Density of states near the Fermi level and Fermi velocity of crystals that contain tantalum

Below are 10 crystals that contain tantalum with their density of states near the Fermi level and Fermi velocity. The values come from calculations with WC, run in Elk. The crystal structures were relaxed beforehand with a different method, PBE. Note on the mean atomic mass: it is taken from the formula. It was not calculated.

\begin{tabular}{lrrrr}
\hline
crystal & structure & mean atomic mass (u) & DOS within 0.2 eV of the Fermi level (states/eV per atom) & mean Fermi velocity (×10⁵ m/s) \\
\hline
TaNbC2 & P4/mmm & 74.5 & 0.34 & 8.5 \\
TaWC2 & P4/mmm & 97.2 & 0.41 & 8.1 \\
Ta2SiGe & Pmmm & 115.7 & 0.43 & 7.7 \\
ZrTaC2 & P4/mmm & 74.0 & 0.29 & 7.3 \\
TaIr3 & Cu3Au type & 189.4 & 0.37 & 6.0 \\
TaAl & P4/mmm & 104.0 & 0.38 & 5.6 \\
TaCu & P4/mmm & 122.2 & 0.88 & 4.7 \\
TaC & WC type & 96.5 & 0.83 & 3.7 \\
TaCrC2 & P4/mmm & 64.2 & 0.56 & 3.2 \\
TaAl2Cu & I4/mmm & 74.6 & 1.11 & 2.7 \\
\hline
\end{tabular}

The Fermi velocity ranges from 2.7 ×10⁵ m/s for TaAl2Cu to 8.5 ×10⁵ m/s for TaNbC2. Crystals with a higher density of states near the Fermi level mostly have a lower Fermi velocity. TaWC2 is an exception. Its density of states near the Fermi level is higher than that of ZrTaC2 (0.41 states/eV per atom against 0.29 states/eV per atom). But its Fermi velocity is higher: 8.1 ×10⁵ m/s against 7.3 ×10⁵ m/s.